A look at band gap, lattice parameter a and density in crystals of space group P3m1 that contain germanium

None of the values below were measured. The band gap, lattice parameter a and density of these 6 crystals of space group P3m1 that contain germanium were calculated with RPBE in GPAW 26.7.0. The column for mean atomic mass is the exception here: it is read off the formula, not computed.

| crystal | band gap (eV) | mean atomic mass (u) | a (Å) | density (g/cm³) |
|---|---|---|---|---|
| Si5Ge | 0.7 | 35.5 | 3.93 | 2.8 |
| Si3Ge | 0.3 | 39.2 | 3.93 | 3.0 |
| Si4GeSn | 0.3 | 50.6 | 4.07 | 3.5 |
| Si4GePb | 0.0 | 65.4 | 4.10 | 4.4 |
| SiGe3 | 0.0 | 61.5 | 4.04 | 4.3 |
| Si4GeC | 0.0 | 32.8 | 3.68 | 3.0 |

Si4GePb tops the list for lattice parameter a with 4.10 Å, while Si4GeC comes last with 3.68 Å. Where the mean atomic mass is higher, the lattice parameter a is mostly larger too. The tendency has exceptions, among them SiGe3 and Si4GeSn. Although the mean atomic mass of SiGe3 is higher, at 61.5 u against 50.6 u, its lattice parameter a is smaller: 4.04 Å against 4.07 Å.